### Sheets that contain selenium: calculated layer spacing, electron affinity and minimum direct gap

Calculations with rev-vdW-DF2 in Quantum ESPRESSO 7.5 provided the layer spacing, electron affinity and minimum direct gap of 10 sheets that contain selenium, which are listed in the table below.

```
crystal                 form  layer spacing (Å)  electron affinity (eV)  minimum direct gap (eV)
InSe                3 layers             4.6209                     4.4                     1.34
PtSeS               3 layers             5.0836                     5.0                     0.66
GeSnSe2             4 layers             5.7190                     4.2                     0.88
ZrSeS               4 layers             5.9674                     5.5                     1.19
ZrSe2               3 layers             6.1638                     5.4                     1.03
MoSe2               2 layers             6.5560                     4.2                     1.47
WSe2     parallel, Se over W             6.5837                     4.0                     1.57
As2Se3              2 layers             6.7430                     4.7                     0.79
GaSe                2 layers             8.0826                     4.3                     1.44
Bi2Se3              2 layers             9.7007                     5.3                     0.54
```

The layer spacing ranges from 4.6209 Å for InSe to 9.7007 Å for Bi2Se3. No clear trend connects the layer spacing with the electron affinity among these crystals.